Crystals of four elements: density, volume per atom and density of states near the Fermi level

The table below lists the density, volume per atom and density of states near the Fermi level of 10 crystals of four elements, all calculated with RPBE in GPAW.

```
crystal              density (g/cm³)  volume per atom (Å³)  DOS within 0.2 eV of the Fermi level (states/eV per atom)
Ca3Hf3Al2C2 (P-4m2)            5.767                21.126                                                        0.3
ZrHfTi2Si4 (Pm)                5.974                16.600                                                        0.3
TiTaNbC3 (I4mm)                8.940                11.075                                                        0.3
TiAlCoMo (F-43m)               6.417                14.862                                                        1.0
AlGa2Sb2N (I-4m2)              4.984                23.541                                                        0.3
InAuPd3Sn (P3m1)              11.465                18.098                                                        0.4
TiCoNiMo (F-43m)               8.136                13.341                                                        1.4
Ti4GaBiC2 (P-6m2)              6.708                15.293                                                        0.5
Ga2BSbP2 (P3m1)                4.367                21.163                                                        0.1
TiAlAgRu (I-4m2)               7.487                15.735                                                        0.7
```

Crystals with a higher density tend to have a smaller volume per atom. Contrary to this tendency, InAuPd3Sn has a higher density than TiAlCoMo (11.465 g/cm³ against 6.417 g/cm³), while its volume per atom is larger (18.098 Å³ against 14.862 Å³). Why is InAuPd3Sn denser than TiAlCoMo despite its larger volume per atom? Its atoms weigh 125 u on average, whereas those of TiAlCoMo weigh 57 u, and since density equals mean atomic mass over volume per atom, that is what decides the comparison.